The following 7 crystals that contain molybdenum were calculated with EAM. The program was LAMMPS 22 Jul 2025. The table shows their longitudinal speed of sound, shear modulus and Debye temperature.

| crystal | structure | longitudinal speed of sound (km/s) | shear modulus (GPa) | elastic Debye temperature (K) |
|---|---|---|---|---|
| W3Mo | Fm-3m | 5.37 | 147.3 | 390 |
| Ti2CuMo9 | C2/m | 6.06 | 99.3 | 440 |
| TaW2Mo | Ama2 | 5.21 | 124.2 | 362 |
| AlWMo2 | Imm2 | 5.51 | 85.0 | 378 |
| TaW12Mo | P-1 | 5.17 | 147.8 | 373 |
| Ti2Mo5 | C2/m | 6.23 | 96.3 | 443 |
| Ag2Mo | Immm | 4.05 | 33.5 | 238 |

On the whole, the longitudinal speed of sound is higher where the Debye temperature is higher. This is a tendency, not a law. W3Mo is an exception. Its Debye temperature is higher than that of AlWMo2 (390 K against 378 K). Yet its longitudinal speed of sound, 5.37 km/s, is lower than that of AlWMo2, 5.51 km/s. At the top of the range lies Ti2Mo5, with a Debye temperature of 443 K. At the bottom lies Ag2Mo, with 238 K.